# Data set: density of states near the Fermi level and Fermi velocity of crystals of space group Pmm2

The table below gives calculated density of states near the Fermi level and Fermi velocity for 7 crystals of space group Pmm2, obtained with TPSS as implemented in VASP 6.6.1. Structures were taken as relaxed with r2SCAN prior to the calculations reported here. Mean atomic mass depends only on the formula, so it is listed as given rather than computed.

| crystal | DOS within 0.2 eV of the Fermi level (states/eV per atom) | mean atomic mass (u) | mean Fermi velocity (×10⁵ m/s) |
|---|---|---|---|
| TiNbCN | 0.761 | 41.70 | 2.56 |
| NbVCN | 0.714 | 42.47 | 2.67 |
| TiMoSi2 | 0.459 | 50.00 | 5.24 |
| TaNbCN | 0.549 | 74.97 | 3.61 |
| BaPbNCl | 0.276 | 98.50 | 3.83 |
| PtRh2Mo | 1.062 | 124.21 | 3.47 |
| LuYZrTa | 1.050 | 134.01 | 2.42 |

As a rule, though not without exception, a higher density of states near the Fermi level is accompanied by a lower Fermi velocity in this set. The trend does not hold for PtRh2Mo and TiNbCN. Although PtRh2Mo has the higher density of states near the Fermi level of the two (1.062 states/eV per atom versus 0.761 states/eV per atom), its Fermi velocity of 3.47 ×10⁵ m/s is higher than that of TiNbCN (2.56 ×10⁵ m/s). At 5.24 ×10⁵ m/s, the Fermi velocity of TiMoSi2 is the highest in the table, whereas that of LuYZrTa, at 2.42 ×10⁵ m/s, is the lowest.